### Table of outward shift of the neighbours, density of states near the Fermi level and defect formation energy for point defects in crystals that contain niobium

Values of outward shift of the neighbours, density of states near the Fermi level and defect formation energy are given for 14 point defects in crystals that contain niobium. All were calculated with PBEsol in VASP.

| crystal | crystal structure | defect | mean outward shift of neighbours (Å) | DOS within 0.4 eV of the Fermi level (states/eV per atom) | defect formation energy (eV) |
|---|---|---|---|---|---|
| Hf2NbC3 | I4/mmm | Hf vacancy, cell of 29 atoms | 0.068 | 0.3 | 8.03 |
| TaNbC2 | P-6 | Ta vacancy (site 1 of 3), cell of 35 atoms | 0.404 | 0.3 | 6.75 |
| Ta2NbC3 | P-6m2 | Nb vacancy, cell of 35 atoms | 0.049 | 0.3 | 4.60 |
| Nb3Al | Pm-3n | Al vacancy, cell of 31 atoms | 0.001 | 1.3 | 4.03 |
| NbWMoSi6 | Fmm2 | Si vacancy (next to 3 Mo, 1 Nb, 5 Si and 1 W), cell of 26 atoms | 0.003 | 0.4 | 3.26 |
| TaNbN2 | P-3m1 | Nb vacancy, cell of 35 atoms | 0.057 | 0.3 | 3.20 |
| Nb3MoN4 | Pmm2 | Nb vacancy (site 3 of 3), cell of 31 atoms | 0.081 | 0.3 | 2.51 |
| NbCo2 | cubic Laves | Co vacancy, cell of 23 atoms | −0.055 | 1.5 | 2.28 |
| TaNb3O8 | Cmmm | Nb vacancy (site 1 of 2), cell of 23 atoms | 0.125 | 0.2 | 1.65 |
| TiNbSi4 | Amm2 | Nb-on-Si antisite (site 4 of 4), cell of 30 atoms | 0.072 | 0.4 | 1.50 |
| ZrNb2 | cubic Laves | Nb vacancy, cell of 23 atoms | −0.350 | 1.3 | 1.49 |
| Ta3NbC4 | Pmmm | C vacancy (site 2 of 3), cell of 31 atoms | 0.075 | 0.3 | 0.53 |
| TaNb2CN2 | P-6m2 | Nb-on-Ta antisite, +1.5% biaxial strain in the (0001) plane, cell of 24 atoms | 0.011 | 0.4 | −0.05 |
| HfTa2NbC4 | P2/m | Hf-on-Ta antisite (site 2 of 2), cell of 32 atoms | 0.027 | 0.3 | −0.62 |

The Nb vacancy in ZrNb2 has the smallest outward shift of the neighbours in the table, at −0.350 Å. The largest outward shift of the neighbours, 0.404 Å, is found for the Ta vacancy in TaNbC2. Crystals with a larger outward shift of the neighbours tend to have a lower density of states near the Fermi level. The tendency does not hold in every case. Compare the Nb-on-Si antisite in TiNbSi4 and the Hf-on-Ta antisite in HfTa2NbC4: the former has the larger outward shift of the neighbours (0.072 Å against 0.027 Å), but its density of states near the Fermi level is higher (0.4 states/eV per atom against 0.3 states/eV per atom).

All defects are in the neutral charge state, and their energies are given for exchange of atoms with the pure elements.